### Point defects in crystals that contain boron: distance to the site's neighbours and change in volume per atom

The table holds calculated distance to the site's neighbours and change in volume per atom for 11 point defects in crystals that contain boron. All runs used r2SCAN in the unnamed code.

| crystal | crystal structure | defect | mean distance to neighbours (Å) | change in volume (%) |
|---|---|---|---|---|
| UReB4 | Cmmm | Nb-doped, cell of 24 atoms | 2.75 | −2.13 |
| Mo3B2 | P4/mbm | Nb-doped, cell of 30 atoms | 2.64 | 0.63 |
| BaB6 | Pm-3m | 4.17% Cl | 2.45 | 6.60 |
| AlB2 | P6/mmm | Si-doped, cell of 24 atoms | 2.40 | 0.75 |
| TaB2 | P6/mmm | V-doped, cell of 24 atoms | 2.39 | −1.54 |
| TiB2 | P6/mmm | Mn-doped, cell of 54 atoms | 2.38 | −0.10 |
| MoB2 | R-3m | Mn-doped, cell of 24 atoms | 2.29 | −1.88 |
| FeCo3B4 | Pm | Ga-doped, cell of 32 atoms | 2.24 | 1.73 |
| B | R-3m | Sn-doped, cell of 48 atoms | 2.15 | 5.36 |
| ScB2 | P6/mmm | Ga-doped, cell of 24 atoms | 2.01 | 4.90 |
| RuB2 | Pmmn | C-doped, cell of 24 atoms | 1.64 | −0.21 |

The largest distance to the site's neighbours in the table belongs to Nb-doped UReB4, at 2.75 Å, and the smallest to C-doped RuB2, at 1.64 Å. In this table, the change in volume per atom and the distance to the site's neighbours show no clear relation.